## Table of ionisation energy, electron affinity, surface energy and band gap for films that contain bismuth

We calculated the ionisation energy, electron affinity, surface energy and band gap of 7 films that contain bismuth with PBE. The runs were done in GPAW 26.7.0 with local orbitals. The table shows the results.

```
crystal,crystal structure,film,ionisation energy (eV),electron affinity (eV),surface energy (J/m²),band gap (eV)
TlBi(110),zinc blende,5.0 Å,4.07,3.60,0.19,0.470
Ga2BiSb(11-20),R3m,4.5 Å,4.42,3.56,0.32,0.853
BiSb3Te5Se(010),Cm,8.5 Å,4.69,3.85,0.34,0.840
AlGaBiSb(11-20),R3m,4.5 Å,4.55,3.49,0.36,1.058
BiSb(010),P2_1/m,6.7 Å,4.32,4.04,0.44,0.275
Bi2SeO2(100),I4/mmm,3.9 Å,4.72,3.31,0.51,1.410
CaMg2Bi2(11-20),P-3m1,7.2 Å,4.25,3.85,0.58,0.403
```

Knowing the surface energy does not help to predict the ionisation energy in this set.